### The electron affinity and band gap of films with (110) faces

For 12 films with (110) faces I calculated the electron affinity and band gap with PBE, running the calculations in GPAW 26.7.0. The results are in the table that follows. The crystal structures used here had already been relaxed with PBEsol.

<table>
<tr><th>crystal</th><th>crystal structure</th><th>film</th><th>electron affinity (eV)</th><th>band gap (eV)</th></tr>
<tr><td>InSb(110)</td><td>–</td><td>12 Å, Sb at the surface</td><td>3.892</td><td>0.6</td></tr>
<tr><td>HfTiO4(110)</td><td>Pmc2_1</td><td>10.7 Å</td><td>4.301</td><td>3.1</td></tr>
<tr><td>Li2GeO3(110)</td><td>Cmc2_1</td><td>9.5 Å</td><td>2.403</td><td>3.6</td></tr>
<tr><td>InAlN2(110)</td><td>I-42d</td><td>8.3 Å</td><td>4.267</td><td>1.0</td></tr>
<tr><td>NaCl(110)</td><td>rock salt</td><td>4.0 Å</td><td>1.986</td><td>4.5</td></tr>
<tr><td>BeSnP2(110)</td><td>I-42d</td><td>7.6 Å</td><td>4.444</td><td>0.7</td></tr>
<tr><td>AgCl(110)</td><td>rock salt</td><td>15.4 Å</td><td>4.552</td><td>0.9</td></tr>
<tr><td>ZnTe(110)</td><td>zinc blende</td><td>6.4 Å</td><td>3.567</td><td>1.6</td></tr>
<tr><td>SiO2(110)</td><td>C222_1</td><td>13.0 Å</td><td>4.322</td><td>1.7</td></tr>
<tr><td>BAs(110)</td><td>zinc blende</td><td>8.5 Å</td><td>4.750</td><td>0.4</td></tr>
<tr><td>ZnSe(110)</td><td>zinc blende</td><td>4.0 Å</td><td>3.303</td><td>2.4</td></tr>
<tr><td>InCuSe2(110)</td><td>I-42d</td><td>4.1 Å</td><td>3.650</td><td>1.4</td></tr>
</table>

The largest band gap in the table belongs to NaCl(110), at 4.5 eV, and the smallest to BAs(110), at 0.4 eV. As a tendency, the electron affinity falls as the band gap rises in this table. The tendency does not hold for HfTiO4(110) and ZnTe(110). The band gap of HfTiO4(110) is 3.1 eV and that of ZnTe(110) is 1.6 eV, but the electron affinity of HfTiO4(110), 4.301 eV, is larger than the 3.567 eV of ZnTe(110).